Band gap and effective electron mass for crystals that contain chlorine

Below you will find 12 crystals that contain chlorine. Their band gap and effective electron mass were computed with PBE+D3(BJ) in VASP. We did not relax the structures with the same method. They had already been relaxed with PBEsol. Measured band gaps are usually larger than those calculated with PBE+D3(BJ).

| crystal | band gap (eV) | electron mass (mₑ) |
|---|---|---|
| Rb3Ge3I6BrCl2 (Cm) | 0.521 | 0.101 |
| Cu2ICl (P3m1) | 0.568 | 0.210 |
| Ag5BrCl4 (I4/mmm) | 0.584 | 0.248 |
| Cs2Pb2Br3Cl3 (R-3m) | 1.724 | 0.229 |
| Cs2Pb2Br3Cl3 (P-4m2) | 1.735 | 0.232 |
| CsRbPb2Cl6 (P4/mmm) | 1.948 | 0.261 |
| Na3Ag2Cl5 (Immm) | 1.972 | 0.361 |
| Mg2BrCl3 (P-6m2) | 2.944 | 0.369 |
| K6ICl5 (Cmmm) | 4.645 | 0.425 |
| Na5BrCl4 (I4/mmm) | 4.793 | 0.380 |
| CsRbCl2 (P4/mmm) | 4.842 | 0.421 |
| Li5BrCl4 (I4/mmm) | 5.885 | 0.449 |

If you compare pairs of crystals, the one with the larger band gap mostly also has the larger effective electron mass. The tendency does not hold for Cs2Pb2Br3Cl3 (R-3m) and Ag5BrCl4. The band gap of Cs2Pb2Br3Cl3 (R-3m) is 1.724 eV and that of Ag5BrCl4 is 0.584 eV, but the effective electron mass of Cs2Pb2Br3Cl3 (R-3m) (0.229 mₑ) is smaller than that of Ag5BrCl4 (0.248 mₑ). Among these crystals, Li5BrCl4 has the largest band gap (5.885 eV) and Rb3Ge3I6BrCl2 the smallest (0.521 eV).